The table below gives the elastic constant C12, elastic constant C13 and shear modulus of 18 crystals of two elements, as calculated with CHGNet 0.3.0 in the chgnet package. Unlike the other columns, the mean atomic mass requires no calculation, being fixed by the formula.

```
crystal          mean atomic mass (u)  C12 (GPa)  C13 (GPa)  shear modulus (GPa)
Na3P (P6_3/mmc)                    25       28.2         15                    9
Y2C (R-3m)                         63       45.6         22                   10
ZnSe (wurtzite)                    72       40.1         29                   17
SiO2 (P3_121)                      20        8.6         30                   38
CO2 (P4_12_12)                     15       63.2         37                   97
AlAs (wurtzite)                    51       49.3         54                   12
Lu2O3 (R-3)                        80      108.8         60                   64
Ga2O3 (R-3)                        37      137.1         67                   62
GaP (wurtzite)                     50       72.1         73                   16
CdPd (WC type)                    109       92.6         98                   15
Si3N4 (P6_3/m)                     20      142.8        108                   93
Gd2O3 (P-3m1)                      72      155.5        109                   43
Ga2O3 (R-3c)                       37      175.2        124                   54
TiO2 (P4_2/mnm)                    27      160.6        149                   91
NiSi (P4/mmm)                      43      138.3        153                   41
WC (WC type)                       98      153.0        159                   63
GaN (wurtzite)                     42      203.6        177                   64
NbN (I4_1md)                       53      401.3        375                   79
```

As a rule, the elastic constant C13 and the elastic constant C12 rise together in this table, although individual crystals may depart from this. An exception is found in NiSi and Gd2O3. The elastic constant C13 of NiSi is higher (153 GPa against 109 GPa), but its elastic constant C12, at 138.3 GPa, is lower than that of Gd2O3, at 155.5 GPa. The highest elastic constant C12 in the table belongs to NbN (401.3 GPa). The lowest is that of SiO2 (8.6 GPa).